**Crystals that contain gallium: volume per atom and formation energy**

The table below lists volume per atom and formation energy for 14 crystals that contain gallium. All values were calculated with PET-OMAD-S+D3(BJ) in UPET.

| crystal | volume per atom (Å³) | formation energy (eV/atom) |
|---|---|---|
| Sc2Al3GaN6 (Cm) | 9.3 | −1.4337 |
| GaInSb2 (F-43m) | 30.4 | −0.0086 |
| AlGa2N3 (P3m1) | 10.9 | −0.9688 |
| Ga3AsP2 (Imm2) | 20.3 | −0.3386 |
| Sc2GaInN4 (C2/m) | 10.8 | −1.1282 |
| Al3Ga2In5As10 (Pm) | 24.7 | −0.2082 |
| Al2Ga3As2P3 (R3m) | 20.6 | −0.3713 |
| AlGaIn2Sb4 (R3m) | 30.5 | −0.0016 |
| GaBPN (R3m) | 11.4 | −0.5437 |
| ScGaSb2 (P3m1) | 30.2 | −0.1455 |
| GaN (wurtzite) | 11.2 | −0.6826 |
| GaN (NiAs type) | 9.4 | −0.1540 |
| GaInP2 (Aem2) | 22.0 | −0.2545 |
| GaN (zinc blende) | 11.2 | −0.6775 |

The formation energy ranges from −1.4337 eV/atom for Sc2Al3GaN6 to −0.0016 eV/atom for AlGaIn2Sb4. In most cases, a higher formation energy goes with a larger volume per atom. An exception: GaN (NiAs type) has a higher formation energy than GaBPN (−0.1540 eV/atom, −0.5437 eV/atom), but a smaller volume per atom (9.4 Å³, 11.4 Å³).

These calculations do not show whether all of these crystals can be made. Some exist only on paper.